## Calculated surface energy and mean nearest-neighbour distance for films that contain copper

The table below lists the surface energy and mean nearest-neighbour distance of 13 films that contain copper, all of which I calculated with PET-OMAD-S in UPET.

| crystal | crystal structure | film | surface energy (J/m²) | mean nearest-neighbour distance (Å) |
|---|---|---|---|---|
| TiCu(100) | Pnma | 10.4 Å | 1.9 | 2.500 |
| Ti2AlCu(110) | Pmmm | 7.0 Å | 1.8 | 2.637 |
| Cu6Pt(100) | C2/m | 8.6 Å | 1.8 | 2.479 |
| CuIr2(101) | I4/mcm | 8.8 Å | 1.7 | 2.460 |
| AlCuRu(110) | half-Heusler | 6.0 Å | 1.6 | 2.393 |
| AlCu3(100) | Pmmn | 4.2 Å | 1.5 | 2.555 |
| AlCu(100) | C2/m | 8.8 Å | 1.4 | 2.448 |
| CuAg(110) | P4/nmm | 4.0 Å | 1.4 | 2.478 |
| HfCu2P2(11-20) | P-3m1 | 9.4 Å | 1.3 | 2.335 |
| CuAg2Sn(010) | P2_1/m | 6.9 Å | 0.9 | 2.713 |
| Al2Cu(001) | C2/m | 9.0 Å | 0.8 | 2.575 |
| ZnCu2PbS4(100) | I-4 | 5.5 Å | 0.4 | 2.267 |
| TlCu2Se2(101) | I4/mmm | 3.7 Å | 0.4 | 2.465 |

Between surface energy and mean nearest-neighbour distance there is no evident link in these data.